This table holds calculated minimum direct gap, density and mean nearest-neighbour distance for 9 crystals that contain oxygen. The method is PBEsol+D3(BJ), the program VASP. The mean atomic mass is not a calculated result but follows from the formula.

| crystal | structure | minimum direct gap (eV) | mean atomic mass (u) | density (g/cm³) | mean nearest-neighbour distance (Å) |
|---|---|---|---|---|---|
| LiHO | P4/nmm | 4.3 | 8.0 | 1.67 | 1.2918 |
| SiO2 | I-4 | 5.9 | 20.0 | 2.14 | 1.6183 |
| BeO | wurtzite | 7.6 | 12.5 | 3.07 | 1.6368 |
| BeO | zinc blende | 7.6 | 12.5 | 3.07 | 1.6376 |
| GeO2 | P3_121 | 3.4 | 34.9 | 4.42 | 1.7495 |
| GeO2 | R32 | 3.0 | 34.9 | 3.05 | 1.7678 |
| BeO | rock salt | 8.9 | 12.5 | 3.56 | 1.7998 |
| GeO2 | rutile | 1.7 | 34.9 | 6.10 | 1.8946 |
| MgO | rock salt | 4.9 | 20.2 | 3.69 | 2.0856 |

BeO (rock salt) has the largest minimum direct gap, 8.9 eV, and GeO2 (rutile) the smallest, 1.7 eV. In most cases, the crystals with the larger minimum direct gap have the lower mean atomic mass. Exceptions exist. For SiO2, the minimum direct gap is 5.9 eV and the mean atomic mass 20.0 u, for LiHO they are 4.3 eV and 8.0 u, so the minimum direct gap of SiO2 is larger while its mean atomic mass is higher. The 3 crystals that contain beryllium have a mean minimum direct gap of 8.0 eV, the others one of 3.9 eV.